### Calculated elastic constant C44, elastic constant C13 and maximum zone-centre phonon frequency without LO shift of crystals of space group R-3 that contain oxygen

The elastic constant C44, elastic constant C13 and maximum zone-centre phonon frequency without LO shift of 10 crystals of space group R-3 that contain oxygen were calculated with SevenNet-l3i5, using SevenNet, and are collected in the table. The mean atomic mass needs no calculation beyond the formula itself.

<table>
<tr><th>crystal</th><th>C44 (GPa)</th><th>C13 (GPa)</th><th>max. phonon at Γ, no LO shift (cm⁻¹)</th><th>mean atomic mass (u)</th></tr>
<tr><td>Sc4Ti3O12</td><td>106</td><td>120.3</td><td>741.2</td><td>27.1</td></tr>
<tr><td>Li2NbAsO6</td><td>118</td><td>108.3</td><td>820.8</td><td>27.8</td></tr>
<tr><td>Li2NbSbO6</td><td>102</td><td>101.7</td><td>809.0</td><td>32.5</td></tr>
<tr><td>Li2TaNbO6</td><td>96</td><td>97.7</td><td>863.2</td><td>38.4</td></tr>
<tr><td>Li2NbBiO6</td><td>73</td><td>87.4</td><td>723.6</td><td>41.2</td></tr>
<tr><td>La2MgSiO6</td><td>49</td><td>95.8</td><td>736.6</td><td>42.6</td></tr>
<tr><td>La2AlRuO6</td><td>40</td><td>131.6</td><td>718.3</td><td>50.2</td></tr>
<tr><td>Lu2ScAlO6</td><td>59</td><td>49.0</td><td>669.9</td><td>51.8</td></tr>
<tr><td>HfZnO3</td><td>4</td><td>80.6</td><td>633.7</td><td>58.4</td></tr>
<tr><td>La2TiPbO6</td><td>31</td><td>36.6</td><td>616.0</td><td>62.9</td></tr>
</table>

Li2TaNbO6 has the highest maximum zone-centre phonon frequency without LO shift in the table (863.2 cm⁻¹) and La2TiPbO6 the lowest (616.0 cm⁻¹). Where the maximum zone-centre phonon frequency without LO shift is higher, the mean atomic mass is mostly lower. The tendency does not hold for Li2TaNbO6 and Sc4Ti3O12. Although Li2TaNbO6 has the higher maximum zone-centre phonon frequency without LO shift of the two (863.2 cm⁻¹, 741.2 cm⁻¹), its mean atomic mass of 38.4 u is higher than the 27.1 u of Sc4Ti3O12. Along Li2NbAsO6 820.8 cm⁻¹, Li2NbSbO6 809.0 cm⁻¹, Li2NbBiO6 723.6 cm⁻¹, where one element moves down its group, the maximum zone-centre phonon frequency without LO shift falls throughout.